Band gap, elastic constant C33 and elastic constant C12 for a set of crystals of 5 elements

Calculations with HSE06 in the unnamed plane-wave code were carried out for 6 crystals of 5 elements, and the resulting band gap, elastic constant C33 and elastic constant C12 are tabulated below. No calculation is needed for the mean atomic mass, which is determined by the formula of each crystal.

| crystal | structure | band gap (eV) | mean atomic mass (u) | C33 (GPa) | C12 (GPa) |
|---|---|---|---|---|---|
| BaSr2CaSb2O | I4mm | 1.5 | 87.45 | 45.6 | 21.9 |
| NaCdAgSiS4 | I-4 | 2.6 | 49.95 | 71.8 | 44.6 |
| LiCdAgSiS4 | I-4 | 2.8 | 47.94 | 62.7 | 48.3 |
| CdCuAgSiS4 | I-4 | 2.1 | 55.02 | 80.4 | 60.6 |
| Rb2KTaNb2O9 | P3m1 | 4.0 | 48.05 | 219.3 | 73.8 |
| Rb2KTa2NbO9 | P3m1 | 3.9 | 53.92 | 241.3 | 84.3 |

A tendency can be seen in the table: where the elastic constant C12 is higher, the elastic constant C33 is usually higher too. If LiCdAgSiS4 is compared with NaCdAgSiS4, the tendency is seen to be reversed. The elastic constant C12 of LiCdAgSiS4 (48.3 GPa) is higher than that of NaCdAgSiS4 (44.6 GPa), whereas its elastic constant C33 (62.7 GPa) is lower than that of NaCdAgSiS4 (71.8 GPa). Of the crystals listed, Rb2KTa2NbO9 has the highest elastic constant C12 (84.3 GPa), while BaSr2CaSb2O has the lowest elastic constant C12 (21.9 GPa).